# Longitudinal speed of sound, density and bulk modulus of crystals that contain boron from calculation

All values of longitudinal speed of sound, density and bulk modulus in the table refer to 6 crystals that contain boron and were computed with VASP at the r2SCAN level.

\begin{tabular}{lrrr}
\hline
crystal & longitudinal speed of sound (km/s) & density (g/cm³) & bulk modulus (GPa) \\
\hline
BN (zinc blende) & 16.312 & 3.49 & 391.3 \\
YRh3B (Pm-3m) & 5.889 & 9.30 & 197.8 \\
NbB2 (P6/mmm) & 9.178 & 6.78 & 297.2 \\
CrB2 (P6/mmm) & 9.933 & 5.18 & 248.9 \\
MoB2 (P6/mmm) & 8.516 & 7.44 & 313.3 \\
Ta2WB6 (R-3m) & 6.685 & 12.45 & 309.2 \\
\hline
\end{tabular}

In general, a higher longitudinal speed of sound goes along with a lower density in this set. For Ta2WB6 and YRh3B the tendency does not hold. With 6.685 km/s, the longitudinal speed of sound of Ta2WB6 is higher than the 5.889 km/s of YRh3B, yet its density, 12.45 g/cm³, is higher than 9.30 g/cm³. Of all entries, Ta2WB6 shows the highest density, 12.45 g/cm³, and BN the lowest, 3.49 g/cm³.